## Longitudinal speed of sound, Poisson's ratio and maximum zone-centre phonon frequency without LO shift for a set of crystals of space group Pm that contain germanium

PET-OMat-S calculations in UPET 0.3.1 gave the longitudinal speed of sound, Poisson's ratio and maximum zone-centre phonon frequency without LO shift listed here for 6 crystals of space group Pm that contain germanium.

```
crystal       longitudinal speed of sound (km/s)  Poisson's ratio  max. phonon at Γ, no LO shift (cm⁻¹)
PdIr3Ge4                                    4.46            0.316                                 249.8
Co4SiGe3                                    5.50            0.336                                 372.1
Ti4Nb4Si5Ge3                                5.83            0.322                                 388.4
Ni2IrSi2Ge                                  5.34            0.323                                 389.5
CoNi3Si3Ge                                  6.20            0.321                                 401.4
Ti4Ni4Si3Ge                                 6.76            0.281                                 412.1
```

The maximum zone-centre phonon frequency without LO shift mostly rises with the longitudinal speed of sound: a higher longitudinal speed of sound tends to come with a higher maximum zone-centre phonon frequency without LO shift. The trend fails for Co4SiGe3 against Ni2IrSi2Ge. With the higher longitudinal speed of sound (5.50 km/s against 5.34 km/s), Co4SiGe3 has the lower maximum zone-centre phonon frequency without LO shift (372.1 cm⁻¹ against 389.5 cm⁻¹). For the 3 crystals that contain nickel, the maximum zone-centre phonon frequency without LO shift averages 401.0 cm⁻¹. For the others it averages 336.8 cm⁻¹.